## Point defects in crystals that contain mercury, calculated change in volume per atom and distance to the site's neighbours

Values of change in volume per atom and distance to the site's neighbours for 11 point defects in crystals that contain mercury are given below. They were calculated with UPET at the PET-OMat-S level.

| crystal | crystal structure | defect | change in volume (%) | mean distance to neighbours (Å) |
|---|---|---|---|---|
| CdHg4S5 | Imm2 | 10% As | 1.37 | 2.59 |
| HgS | zinc blende | 3.7% Cl | 0.85 | 2.93 |
| Al2Hg3S6 | R3 | Sn-doped, cell of 33 atoms | 2.36 | 2.52 |
| Cu2HgSnSe4 | I-42m | 25% Mn | 3.25 | 2.53 |
| Zn3HgS4 | P-4m2 | Bi-doped, +1.2% biaxial strain in the (001) plane, cell of 32 atoms | 2.67 | 2.64 |
| ZnHgS2 | Cm | Al-doped, cell of 36 atoms | −1.36 | 2.33 |
| LaZnHg2 | Heusler | Sn-doped, cell of 32 atoms | 1.24 | 3.26 |
| CdHgTeS | P3m1 | 25% V, +0.8% biaxial strain in the (0001) plane | −0.82 | 2.58 |
| Cd3Hg2Te3Se2 | R3m | 16.7% P | −3.36 | 2.61 |
| Cd3HgS4 | P-43m | Ag-doped, cell of 32 atoms | −0.35 | 2.54 |
| Cd4HgTe5 | R3m | Mg-doped, cell of 30 atoms | −0.40 | 2.83 |

Of all crystals listed, Sn-doped LaZnHg2 has the largest distance to the site's neighbours (3.26 Å) and Al-doped ZnHgS2 the smallest (2.33 Å). For these crystals, the change in volume per atom and the distance to the site's neighbours appear unrelated. Of the crystals listed, 7 contain sulfur. Their mean distance to the site's neighbours is 2.59 Å, against 2.81 Å for the others.